# Results for crystals that contain tantalum: Poisson's ratio, Young's modulus, density and transverse speed of sound

This table collects calculated Poisson's ratio, Young's modulus, density and transverse speed of sound for 14 crystals that contain tantalum, obtained with PET-OMAD-S in UPET 0.3.1.

\begin{tabular}{lrrrrr}
\hline
crystal & structure & Poisson's ratio & Young's modulus (GPa) & density (g/cm³) & transverse speed of sound (km/s) \\
\hline
TaW3Si8 & P2/m & 0.20 & 374 & 9.728 & 4.0 \\
K2TaVO6 & Fm-3m & 0.23 & 297 & 5.775 & 4.6 \\
Ta5NbN6 & P-6 & 0.25 & 440 & 13.295 & 3.6 \\
Ti4Ta2NbMoC8 & Pm & 0.25 & 397 & 8.423 & 4.3 \\
TiTaNbAl5 & P4/mmm & 0.26 & 176 & 5.927 & 3.4 \\
TiTaN2 & P-3m1 & 0.26 & 417 & 10.556 & 4.0 \\
Ta2WMoP4 & Pmm2 & 0.27 & 291 & 10.772 & 3.3 \\
Ta3Nb2C5 & C2/m & 0.29 & 378 & 11.926 & 3.5 \\
Ta3Sb & Pm-3n & 0.29 & 234 & 15.346 & 2.4 \\
Ta3W2C5 & I4/mmm & 0.30 & 386 & 15.087 & 3.1 \\
Ta6AlSnC4 & P-6m2 & 0.31 & 239 & 13.163 & 2.6 \\
TaNb2WC2 & P3m1 & 0.33 & 228 & 11.914 & 2.7 \\
Ta2Nb2Si3Ge & Pm & 0.34 & 167 & 9.190 & 2.6 \\
TaC & zinc blende & 0.36 & 196 & 11.646 & 2.5 \\
\hline
\end{tabular}

As a tendency, transverse speed of sound and Poisson's ratio move in opposite directions across these crystals. The tendency does not hold for TaNb2WC2 and Ta3Sb. With 2.7 km/s against 2.4 km/s, TaNb2WC2 leads in transverse speed of sound, while its Poisson's ratio of 0.33 is higher than the 0.29 of Ta3Sb. The 6 crystals that contain carbon have a mean Poisson's ratio of 0.31, the others a mean of 0.26. Of all entries, TaC has the highest Poisson's ratio, 0.36, and TaW3Si8 the lowest, 0.20.